### Calculated lattice parameter a and density for crystals of the Cu3Au type

This table lists the lattice parameter a and density of 6 crystals of the Cu3Au type, calculated with revPBE in VASP 6.6.1. Mean atomic masses are derived from the formulas and do not depend on the calculations.

| crystal | a (Å) | density (g/cm³) | mean atomic mass (u) |
|---|---|---|---|
| LuPd3 | 4.1197 | 11.74 | 124 |
| Cu3Au | 3.8122 | 11.62 | 97 |
| Pd3B | 3.7895 | 10.07 | 83 |
| GdIn3 | 4.7168 | 7.94 | 125 |
| AlNi3 | 3.5905 | 7.29 | 51 |
| Rb3Sr | 7.0682 | 1.62 | 86 |

Rb3Sr shows the largest lattice parameter a in the set, 7.0682 Å, while AlNi3 shows the smallest, 3.5905 Å. Across the table, the lattice parameter a mostly rises with the mean atomic mass, though not in every case. LuPd3 and Rb3Sr run against the tendency: with a mean atomic mass of 124 u against 86 u, LuPd3 has the higher mean atomic mass, whereas its lattice parameter a, 4.1197 Å against 7.0682 Å, is smaller. Volumes obtained with revPBE tend to be slightly larger than measured ones, which makes the densities slightly too low.